### Bulk modulus, shear modulus and volume per atom in a set of crystals of space group P1

For this report, the bulk modulus, shear modulus and volume per atom of 19 crystals of space group P1 were calculated with PET-MAD-S 1.6+D3(BJ) using UPET, and the results are collected in the following table. Unlike the other columns, the mean atomic mass was not calculated but taken from the formula of each crystal.

| crystal | bulk modulus (GPa) | shear modulus (GPa) | mean atomic mass (u) | volume per atom (Å³) |
|---|---|---|---|---|
| Al10GaBN12 | 209.62 | 132.91 | 21.60 | 9.97 |
| Al4GaInN6 | 193.92 | 112.06 | 31.38 | 11.23 |
| MgZnSiGeN4 | 181.81 | 107.41 | 30.80 | 10.87 |
| Al2Ga3InN6 | 190.27 | 105.85 | 38.50 | 11.56 |
| Mg3ZnSi2Ge2N8 | 175.09 | 104.03 | 28.24 | 10.95 |
| YAl6GaIn4N12 | 174.92 | 83.49 | 39.50 | 12.50 |
| TaNb2VO10 | 131.09 | 48.90 | 41.26 | 13.35 |
| V4AlGaBi2O16 | 91.00 | 43.49 | 40.60 | 11.30 |
| Al2Ga8Sb6AsP3 | 60.83 | 36.55 | 75.51 | 25.05 |
| Al2Ga8Sb6As3P | 58.88 | 35.29 | 79.90 | 25.66 |
| Al4Cu4TeSe3S4 | 74.79 | 30.62 | 53.43 | 20.20 |
| Al4Cu4Te3SeS4 | 69.84 | 29.76 | 59.51 | 21.49 |
| Mg2Ag4Ge2Te7S | 41.20 | 12.36 | 96.91 | 29.93 |
| Mg2Ag4Ge2Te5S3 | 37.00 | 12.34 | 84.97 | 27.19 |
| Rb4B4Se5S7 | 21.96 | 10.20 | 50.22 | 23.91 |
| ZrHfBr7Cl | 12.46 | 7.64 | 86.45 | 31.65 |
| Zr2Br5Cl3 | 12.41 | 7.44 | 68.83 | 30.59 |
| ZrHfBr3Cl5 | 11.70 | 7.02 | 68.67 | 29.36 |
| Zr2Br3Cl5 | 11.98 | 6.90 | 59.94 | 29.40 |

There is a tendency in the table for a higher shear modulus to go together with a higher bulk modulus, even if not every crystal fits it. An example that breaks the trend is Al2Ga8Sb6AsP3, whose shear modulus of 36.55 GPa is higher than the 30.62 GPa of Al4Cu4TeSe3S4, but whose bulk modulus of 60.83 GPa is lower than the 74.79 GPa of Al4Cu4TeSe3S4. The same kind of deviation also appears for Al2Ga8Sb6As3P and Al4Cu4Te3SeS4. Although Al2Ga8Sb6As3P has the higher shear modulus, with 35.29 GPa compared to 29.76 GPa for Al4Cu4Te3SeS4, its bulk modulus is lower, at 58.88 GPa against 69.84 GPa. The two ends of the range of bulk modulus are Al10GaBN12, with the highest bulk modulus of 209.62 GPa, and ZrHfBr3Cl5, with the lowest bulk modulus of 11.70 GPa.